This table holds calculated density, elastic constant C13 and mean nearest-neighbour distance for 10 crystals of two elements. The calculations used vdW-DF-C09 and were run in SIESTA 5.4.2. The mean atomic mass in the table is not a result of the calculations. It follows from the formula of each crystal.

<table>
<tr><th>crystal</th><th>structure</th><th>density (g/cm³)</th><th>C13 (GPa)</th><th>mean atomic mass (u)</th><th>mean nearest-neighbour distance (Å)</th></tr>
<tr><td>RuW</td><td>WC type</td><td>16.15</td><td>192</td><td>142.45</td><td>2.73</td></tr>
<tr><td>PdPb2</td><td>I4/mmm</td><td>12.06</td><td>51</td><td>173.61</td><td>2.97</td></tr>
<tr><td>Mg3P2</td><td>P-3m1</td><td>2.28</td><td>33</td><td>26.97</td><td>2.60</td></tr>
<tr><td>SnS2</td><td>CdI2 type</td><td>4.50</td><td>20</td><td>60.94</td><td>2.61</td></tr>
<tr><td>NbTe2</td><td>P6_3/mmc</td><td>7.24</td><td>20</td><td>116.04</td><td>2.81</td></tr>
<tr><td>MnCl2</td><td>R-3m</td><td>3.22</td><td>16</td><td>41.95</td><td>2.52</td></tr>
<tr><td>MoS2</td><td>P6_3/mmc</td><td>5.12</td><td>15</td><td>53.36</td><td>2.41</td></tr>
<tr><td>NbSe2</td><td>P6_3/mmc</td><td>6.34</td><td>13</td><td>83.62</td><td>2.61</td></tr>
<tr><td>HfS2</td><td>CdI2 type</td><td>6.30</td><td>12</td><td>80.87</td><td>2.54</td></tr>
<tr><td>MgCl2</td><td>CdI2 type</td><td>2.40</td><td>11</td><td>31.74</td><td>2.52</td></tr>
</table>

Where the elastic constant C13 is higher, the mean nearest-neighbour distance is mostly larger too. Against this trend, MnCl2 has a mean nearest-neighbour distance of 2.52 Å, which is smaller than the 2.61 Å of NbSe2, although its elastic constant C13 of 16 GPa is higher than the 13 GPa of NbSe2. In this set, RuW has the highest elastic constant C13 and MgCl2 the lowest elastic constant C13, with values of 192 GPa and 11 GPa.